Crystals that contain silicon: calculated band gaps

The following values of band gaps were obtained from optB88-vdW calculations in VASP for 9 crystals that contain silicon. The geometries used here come from a relaxation carried out beforehand with r2SCAN. The column of mean atomic mass requires no calculation, as it is determined by the formula.

| crystal | structure | mean atomic mass (u) | band gap (eV) |
|---|---|---|---|
| LaSi | Cmcm | 83.5 | 0.000 |
| SiGe3Sn2 | P3m1 | 80.6 | 0.000 |
| ZrTaSiC | R3m | 78.1 | 0.000 |
| HfTiMo2Si8 | Pm | 53.6 | 0.000 |
| HfSi3Ge2N8 | Cc | 37.1 | 3.049 |
| Si11Ge | P3m1 | 31.8 | 0.481 |
| SiGeO4 | P-6m2 | 27.5 | 4.202 |
| SiGeO4 | P321 | 27.5 | 3.856 |
| TiSiO4 | C2 | 23.3 | 3.619 |

- On the whole, a larger band gap goes together with a lower mean atomic mass in this table.
- One exception concerns SiGeO4 (P-6m2) and TiSiO4. The band gap is larger for SiGeO4 (P-6m2) (4.202 eV) than for TiSiO4 (3.619 eV), while the mean atomic mass of SiGeO4 (P-6m2), at 27.5 u, is higher than that of TiSiO4, at 23.3 u.
- The mean band gap is 3.892 eV for the 3 crystals that contain oxygen and 0.588 eV for the others.

Whether all of these crystals can actually be made is not settled by calculations of this kind, and some exist only on paper.